The table below lists the ionisation energy, electron affinity, surface energy and maximum atomic spin moment of 6 films with (001) faces, calculated with PBEsol in the unnamed code.

| crystal | crystal structure | film | ionisation energy (eV) | electron affinity (eV) | surface energy (J/m²) | max. spin moment of an atom (μB) |
|---|---|---|---|---|---|---|
| CuWO4(001) | P2/c | 10.0 Å | 7.1 | 7.077 | 0.874 | 0.572 |
| NiWO4(001) | P2/c | 7.3 Å | 6.3 | 5.973 | 1.388 | 1.473 |
| Ba2CuP2O8(001) | C2/m | 6.6 Å | 5.0 | 4.508 | 0.324 | 0.612 |
| GdNbO4(001) | I4_1/a | 11.0 Å | 7.1 | 4.089 | 0.869 | 6.872 |
| GdGaO3(001) | C2/m | 17.3 Å | 5.3 | 3.631 | 1.819 | 6.792 |
| GdScO3(001) | Pnma | 5.4 Å | 5.7 | 2.907 | 1.387 | 6.796 |

For most pairs of crystals, the one with the larger maximum atomic spin moment has the smaller electron affinity. NiWO4(001) and Ba2CuP2O8(001) run against this tendency. NiWO4(001) has the larger maximum atomic spin moment of the two (1.473 μB and 0.612 μB), while its electron affinity is larger (5.973 eV and 4.508 eV).